Crystals of space group P1: calculated band gaps

For 18 crystals of space group P1, we calculated the band gaps with r2SCAN+rVV10, using VASP, and collect the results in the following table. All structures were taken from an earlier relaxation with r2SCAN. Unlike the other columns, the mean atomic mass does not come from the calculations but simply from the formula.

```
crystal      mean atomic mass (u)  band gap (eV)
Nb2AsP                       72.9            0.0
AlGaAsN                      46.4            0.0
Si3Ge5SnPb                   77.3            0.5
Cd2GeSnAsP3                  73.0            0.7
Mg2Zn5CdO8                   38.5            1.5
AlGaIn2S6                    51.9            2.0
YZn2InSi2N6                  39.6            2.3
AlIn3P2O10                   37.1            2.9
AlInPO5                      31.6            3.5
Zr2HfTiO8                    44.7            3.6
SiGeSnO6                     35.0            3.7
Al3InP2O10                   26.1            4.2
Li4AlGa3O8                   24.5            4.3
Zr3HfO8                      48.3            4.4
La2B4BrClO8                  35.3            4.6
Li8Se3SO16                   20.7            5.0
Li4Al3GaO8                   19.2            5.2
Li8SeS3O16                   17.4            5.5
```

Looking down the table, one sees that the band gap mostly runs opposite to the mean atomic mass: crystals with a higher mean atomic mass usually have a smaller band gap. The trend does not hold for Zr3HfO8 and AlIn3P2O10. Although Zr3HfO8 has the higher mean atomic mass of the two (48.3 u against 37.1 u), its band gap is larger than that of AlIn3P2O10 (4.4 eV against 2.9 eV).

These calculations say nothing about whether each crystal can be made. Some of them exist only on paper so far.